The following table gives calculated values of shear modulus and volume per atom for 12 crystals that contain tin. All values were obtained with MACE-MPA-0 in MACE.

| crystal | shear modulus (GPa) | volume per atom (Å³) |
|---|---|---|
| CsSnPbCl5 (Fmmm) | 5 | 33.40 |
| ZrNi2Sn (P6_3/mmc) | 77 | 16.06 |
| Si5Ge3Sn2 (R3m) | 32 | 23.88 |
| Si5Sn (Pm) | 37 | 22.74 |
| CdCu2SnO4 (C2/m) | 30 | 14.75 |
| Ag3AuSn4 (C2/m) | 8 | 24.11 |
| SiGeSn2O8 (P-1) | 114 | 10.59 |
| TiSi2SnO8 (Pm) | 133 | 9.77 |
| Na2Sn5Bi (I4/mmm) | 13 | 27.20 |
| CoNiSn4 (P4/nmm) | 34 | 20.20 |
| Si5SnC6 (P31m) | 135 | 11.42 |
| ZrHfSiSnO8 (I-4m2) | 60 | 12.45 |

Si5SnC6 stands at the upper end of the range, with a shear modulus of 135 GPa, and CsSnPbCl5 at the lower end, with 5 GPa. The volume per atom and the shear modulus move in opposite directions in most cases, though not in every pair of crystals. One departure concerns Si5Sn and CdCu2SnO4. With a volume per atom of 22.74 Å³, Si5Sn exceeds CdCu2SnO4 (14.75 Å³), while its shear modulus, at 37 GPa, is higher than that of CdCu2SnO4, at 30 GPa. The mean shear modulus is 85 GPa among the 6 crystals that contain silicon and 28 GPa among those that do not.